# Lattice parameter c and electron–phonon coupling constant across crystals of the CdI2 type that contain silicon

Below are lattice parameter c and electron–phonon coupling constant of 6 crystals of the CdI2 type that contain silicon. The values come from r2SCAN calculations run in the unnamed plane-wave code.

```
crystal  c (Å)  electron–phonon coupling λ
Nb2Si     5.31                        0.44
BaSi2     5.38                        0.36
CaSi2     4.93                        0.20
SrSi2     5.16                        0.21
SiTe2     7.09                        0.98
Ta2Si     5.45                        0.36
```

The largest electron–phonon coupling constant in the table belongs to SiTe2 (0.98), the smallest to CaSi2 (0.20). A larger electron–phonon coupling constant generally goes with a larger lattice parameter c, though not in every case.

The tendency does not hold for Nb2Si and Ta2Si. Despite a larger electron–phonon coupling constant (0.44 against 0.36), Nb2Si has a smaller lattice parameter c, 5.31 Å against 5.45 Å. Down the group, electron–phonon coupling constant rises at each step: CaSi2 0.20, SrSi2 0.21, BaSi2 0.36.